Listed below are 16 point defects in crystals that contain carbon. Their substitution energy, change in volume per atom and distance to the site's neighbours were calculated in UPET 0.3.1 with PET-MAD-S 1.6.

<table>
<tr><th>crystal</th><th>crystal structure</th><th>defect</th><th>substitution energy (eV)</th><th>change in volume (%)</th><th>mean distance to neighbours (Å)</th></tr>
<tr><td>HfC</td><td>rock salt</td><td>Br-doped, cell of 32 atoms</td><td>2.2</td><td>3.416</td><td>2.56</td></tr>
<tr><td>ZrHf3C4</td><td>Pmmm</td><td>Na-doped, cell of 32 atoms</td><td>6.5</td><td>0.403</td><td>2.43</td></tr>
<tr><td>Sc2C</td><td>CdI2 type</td><td>Mg-doped, cell of 27 atoms</td><td>0.8</td><td>-0.028</td><td>2.35</td></tr>
<tr><td>NbMo2CN2</td><td>P3m1</td><td>P-doped, cell of 24 atoms</td><td>1.0</td><td>3.306</td><td>2.34</td></tr>
<tr><td>Zr2HfCN2</td><td>P-3m1</td><td>B-doped, cell of 24 atoms</td><td>1.0</td><td>1.095</td><td>2.32</td></tr>
<tr><td>MoSi2C3</td><td>P3m1</td><td>P-doped, cell of 48 atoms</td><td>-0.4</td><td>1.756</td><td>2.30</td></tr>
<tr><td>Ti4C3</td><td>R-3m</td><td>Zn-doped, cell of 28 atoms</td><td>2.1</td><td>-0.262</td><td>2.24</td></tr>
<tr><td>Ta3CN2</td><td>R32</td><td>Mo-doped, cell of 24 atoms</td><td>1.1</td><td>-0.603</td><td>2.22</td></tr>
<tr><td>V2AlC</td><td>P6_3/mmc</td><td>P-doped, cell of 32 atoms</td><td>2.0</td><td>3.814</td><td>2.19</td></tr>
<tr><td>TiSiC2</td><td>P6_3mc</td><td>In-doped, cell of 32 atoms</td><td>3.0</td><td>2.624</td><td>2.18</td></tr>
<tr><td>Zr5Al2C3</td><td>R-3m</td><td>W-doped, cell of 30 atoms</td><td>1.1</td><td>-2.499</td><td>2.15</td></tr>
<tr><td>WSiC2</td><td>R3m</td><td>B-doped, cell of 28 atoms</td><td>0.8</td><td>0.953</td><td>2.07</td></tr>
<tr><td>Si2GeC</td><td>R3m</td><td>B-doped, cell of 64 atoms</td><td>-1.1</td><td>0.423</td><td>2.07</td></tr>
<tr><td>Si4GeC</td><td>Cm</td><td>N-doped, cell of 36 atoms</td><td>-0.4</td><td>-0.173</td><td>2.02</td></tr>
<tr><td>Al4C3</td><td>C2/m</td><td>Ge-doped, +1.2% biaxial strain in the (11-20) plane, cell of 28 atoms</td><td>1.5</td><td>-0.084</td><td>2.01</td></tr>
<tr><td>YC2</td><td>I4/mmm</td><td>P-doped, cell of 24 atoms</td><td>0.4</td><td>3.050</td><td>1.70</td></tr>
</table>

Here, knowing distance to the site's neighbours says little about change in volume per atom. For Mg-doped Sc2C and P-doped NbMo2CN2, distance to the site's neighbours is nearly equal at 2.35 Å and 2.34 Å, yet change in volume per atom is -0.028 % and 3.306 %.